Below, 12 films with (010) faces that contain germanium are compared by their work function and surface energy, each calculated with PBEsol as implemented in VASP 6.6.1.

```
crystal,crystal structure,film,work function (eV),surface energy (J/m²)
PdPtGe2(010),P2_1/m,5.5 Å,4.64,1.4
PtGe(010),Pnma,5.6 Å,4.78,1.4
NiPdSiGe(010),P2_1/m,5.2 Å,4.54,1.6
Ti2SiGe(010),Cmmm,6.5 Å,3.68,1.2
W2MoSi5Ge(010),Cm,6.8 Å,4.38,2.4
YAlGe(010),Cmcm,20.6 Å,2.59,1.4
Ni2Ge(010),Pnma,7.6 Å,4.89,1.8
WSiGe(010),Cmmm,12.0 Å,4.43,2.1
NiPtSiGe(010),Pmn2_1,10.8 Å,4.76,1.7
Y2Al2SiGe(010),Amm2,8.0 Å,3.62,1.4
Si2Ge2SnC(010),Imm2,5.8 Å,4.86,1.0
HfTiGe2(010),Amm2,7.6 Å,3.92,1.8
```

The largest work function in the table belongs to Ni2Ge(010) (4.89 eV), and the smallest to YAlGe(010) (2.59 eV). The surface energy does not follow the work function in any clear way across this set.